The table below lists the density and mean nearest-neighbour distance of 14 crystals that contain oxygen, which we calculate with SevenNet-0 in SevenNet 0.13.0. We take the mean atomic mass directly from the formula rather than from the calculations.

\begin{tabular}{lrrrr}
\hline
crystal & structure & density (g/cm³) & mean atomic mass (u) & mean nearest-neighbour distance (Å) \\
\hline
ZrHfPb2O6 & Pmm2 & 8.7 & 78 & 2.148 \\
Ba3Hf2TaO9 & P4/mmm & 8.3 & 73 & 2.257 \\
WPbO4 & I4\_1/a & 8.0 & 76 & 1.966 \\
SrRu2PbO6 & I-42m & 7.8 & 59 & 2.120 \\
AlBiO3 & C2/m & 7.3 & 57 & 1.982 \\
LuYAl2O6 & R32 & 6.7 & 41 & 1.966 \\
BaSrZrPbO6 & Pmm2 & 6.6 & 62 & 2.248 \\
SrFeNO2 & P4/mmm & 5.3 & 38 & 2.076 \\
CaYCuAgO5 & P4mm & 5.1 & 42 & 2.129 \\
Li3TaTe4O12 & P1 & 5.1 & 45 & 1.920 \\
Rb2CuAuO4 & Amm2 & 4.8 & 62 & 2.116 \\
CaZrO3 & Cm & 4.4 & 36 & 2.114 \\
MnO & wurtzite & 4.2 & 35 & 2.089 \\
MgZnO2 & P3m1 & 4.1 & 30 & 1.998 \\
\hline
\end{tabular}

The density and the mean atomic mass largely go together: a higher density usually comes with a higher mean atomic mass. An exception is LuYAl2O6: its density of 6.7 g/cm³ is higher than that of Rb2CuAuO4 (4.8 g/cm³), while its mean atomic mass of 41 u is lower than that of Rb2CuAuO4 (62 u). Density equals mean atomic mass over volume per atom. For Rb2CuAuO4 the volume term is 21.438 Å³, for LuYAl2O6 it is 10.234 Å³, and this larger volume makes Rb2CuAuO4 the less dense crystal despite its heavier atoms.